Computed density of states near the Fermi level and mean nearest-neighbour distance for crystals of space group Imm2 that contain tin

Using VASP 6.6.1 at the PBE level, I obtained the density of states near the Fermi level and mean nearest-neighbour distance for 9 crystals of space group Imm2 that contain tin, as tabulated below. Unlike the other columns, the mean atomic mass requires no calculation and is derived from the formula alone.

| crystal | DOS within 0.2 eV of the Fermi level (states/eV per atom) | mean atomic mass (u) | mean nearest-neighbour distance (Å) |
|---|---|---|---|
| ZnCdSnO3 | 0.1 | 57.4 | 2.1492 |
| Ge3Sn4C3 | 0.2 | 72.9 | 2.2291 |
| TiSnAs2S2 | 0.5 | 63.4 | 2.5329 |
| GeSn | 0.1 | 95.7 | 2.5980 |
| TiSnAs2Se2 | 0.7 | 79.1 | 2.6141 |
| Ge3Sn4Pb3 | 0.2 | 131.4 | 2.7793 |
| TiSnAs2Te2 | 0.6 | 95.3 | 2.8165 |
| GeSn2Pb3 | 0.3 | 155.3 | 2.8698 |
| SrGa2Sn2 | 0.4 | 92.9 | 2.9106 |

I find the largest mean nearest-neighbour distance for SrGa2Sn2 and the smallest for ZnCdSnO3, at 2.9106 Å and 2.1492 Å respectively. In general, the mean atomic mass is higher where the mean nearest-neighbour distance is larger, although the trend is not strict.

Compare SrGa2Sn2 and Ge3Sn4Pb3. The mean nearest-neighbour distance of SrGa2Sn2 is larger (2.9106 Å against 2.7793 Å), but its mean atomic mass is lower (92.9 u against 131.4 u), contrary to the tendency. Down the group, the mean nearest-neighbour distance grows at each step: TiSnAs2S2 2.5329 Å, TiSnAs2Se2 2.6141 Å, TiSnAs2Te2 2.8165 Å.